### Numerical experiment: volume per atom and minimum direct gap of crystals of space group Pm-3m

In this experiment 12 crystals of space group Pm-3m were calculated with PBE in VASP 6.6.1, and their volume per atom and minimum direct gap are set out below.

<table>
<tr><th>crystal</th><th>volume per atom (Å³)</th><th>minimum direct gap (eV)</th></tr>
<tr><td>Al3InN4</td><td>9.83</td><td>3.07</td></tr>
<tr><td>AlIn3N4</td><td>12.08</td><td>1.23</td></tr>
<tr><td>Sr7CaTi8O24</td><td>12.18</td><td>1.81</td></tr>
<tr><td>Ca3ZnO4</td><td>13.25</td><td>1.03</td></tr>
<tr><td>Sr7CaHf8O24</td><td>14.13</td><td>3.73</td></tr>
<tr><td>Sr7CaZr8O24</td><td>14.51</td><td>3.31</td></tr>
<tr><td>Ba7CaZr8O24</td><td>15.07</td><td>3.14</td></tr>
<tr><td>Li8Se3O</td><td>15.34</td><td>2.45</td></tr>
<tr><td>Mg3CdS4</td><td>18.72</td><td>1.21</td></tr>
<tr><td>Na3IO</td><td>21.28</td><td>1.98</td></tr>
<tr><td>Pb4SeS3</td><td>27.93</td><td>0.42</td></tr>
<tr><td>CsRb3ICl3</td><td>43.62</td><td>4.38</td></tr>
</table>

No crystal in the table exceeds CsRb3ICl3 in minimum direct gap (4.38 eV), and none falls below Pb4SeS3 (0.42 eV). The minimum direct gap and the volume per atom show no evident connection here. Each step down the group gives a higher value of minimum direct gap: Sr7CaTi8O24 1.81 eV, Sr7CaZr8O24 3.31 eV, Sr7CaHf8O24 3.73 eV.